Here we have 6 point defects in crystals that contain tellurium, and for each of them the maximum gap near the Fermi level and change in volume per atom as calculated with PBEsol. The calculations were run in GPAW.

| crystal | crystal structure | defect | max. gap near the Fermi level (eV) | change in volume (%) |
|---|---|---|---|---|
| MgHgTeSe | R3m | 25% In | 0.27 | 1.582 |
| ZnTe | P6_222 | 8.33% Bi | 0.25 | 0.502 |
| MgCdTe2 | R3m | 14.3% V, +0.75% biaxial strain in the (0001) plane | 0.65 | -0.144 |
| MgCd4Te4Se | Cm | 12.5% Sb | 0.59 | -0.404 |
| Be3Te2S | Cc | Li-doped, cell of 36 atoms | 1.69 | 1.075 |
| Zn2TeSe | P-4m2 | 12.5% Sb | 0.72 | -0.188 |

The largest maximum gap near the Fermi level in the table belongs to Li-doped Be3Te2S, at 1.69 eV, and the smallest to ZnTe with 8.33% Bi, at 0.25 eV. We see no systematic link between the change in volume per atom and the maximum gap near the Fermi level among these crystals.